Below are the change in volume per atom and distance to the site's neighbours of 8 point defects in crystals that contain selenium. All values were calculated at the PET-OMAD-S+D3(BJ) level with UPET.

| crystal | crystal structure | defect | change in volume (%) | mean distance to neighbours (Å) |
|---|---|---|---|---|
| BiSbTe2Se | R3m | 25% I, +1.5% biaxial strain in the (0001) plane | 1.626 | 3.198 |
| HfSe2 | CdI2 type | 5.56% P, −3% biaxial strain in the (0001) plane | -0.483 | 2.512 |
| Mo2SeS3 | Pmn2_1 | N-doped, cell of 24 atoms | -1.285 | 2.018 |
| Sb2Te2Se | R-3m | Bi-doped, −0.8% biaxial strain in the (0001) plane, cell of 35 atoms | 0.455 | 3.034 |
| WMoSe2S2 | P3m1 | P-doped, cell of 36 atoms | -0.032 | 2.415 |
| La4Se3S3 | Pmc2_1 | 8.33% Cl | -0.024 | 2.985 |
| W4Te3Se5 | Cm | P-doped, cell of 24 atoms | -0.954 | 2.432 |
| WMoTe2Se2 | P-6m2 | P-doped, cell of 24 atoms | -1.117 | 2.446 |

As a rule, though not without exceptions, a larger distance to the site's neighbours goes together with a larger change in volume per atom in this table. One departure from the trend: P-doped WMoTe2Se2 has a larger distance to the site's neighbours than P-doped WMoSe2S2 (2.446 Å versus 2.415 Å), while its change in volume per atom is smaller (-1.117 % versus -0.032 %).